Mean nearest-neighbour distance and surface energy for a set of films with (010) faces

The table lists 12 films with (010) faces with their mean nearest-neighbour distance and surface energy. All values were calculated with PBE in the unnamed code.

| crystal | crystal structure | film | mean nearest-neighbour distance (Å) | surface energy (J/m²) |
|---|---|---|---|---|
| FeCoB2(010) | P2_1/m | 4.5 Å | 1.940 | 3.07 |
| CoNiGe2(010) | Pmn2_1 | 21.3 Å | 2.351 | 2.09 |
| TiVSi4(010) | Amm2 | 3.5 Å | 2.451 | 2.01 |
| Ta2AsP(010) | Imm2 | 3.4 Å | 2.462 | 1.75 |
| ZrNb2(010) | Fmmm | 14.8 Å | 2.824 | 1.73 |
| Al6As5P(010) | Cm | 6.0 Å | 2.431 | 0.77 |
| NaLaNi2O4(010) | Amm2 | 7.3 Å | 1.968 | 0.69 |
| Al2Ga3SbAs4(010) | Imm2 | 6.2 Å | 2.501 | 0.61 |
| Sr4In2PN(010) | Amm2 | 9.8 Å | 2.762 | 0.54 |
| AuPtSn8(010) | C222 | 17.6 Å | 2.822 | 0.32 |
| Rb2NiTe2(010) | Immm | 16.3 Å | 2.955 | 0.32 |
| K2SiPbTe4(010) | C2/m | 10.5 Å | 2.943 | -0.01 |

The surface energy ranges from -0.01 J/m² for K2SiPbTe4(010) to 3.07 J/m² for FeCoB2(010). As a rule, the surface energy is lower where the mean nearest-neighbour distance is larger. The rule does not always hold.

Compare TiVSi4(010) and NaLaNi2O4(010): mean nearest-neighbour distance 2.451 Å and 1.968 Å, surface energy 2.01 J/m² and 0.69 J/m². Here the crystal with the larger mean nearest-neighbour distance has the higher surface energy, against the trend. Compare FeCoB2(010) with NaLaNi2O4(010). Their mean nearest-neighbour distance is close, 1.940 Å and 1.968 Å. But the surface energy is 3.07 J/m² for FeCoB2(010) and 0.69 J/m² for NaLaNi2O4(010).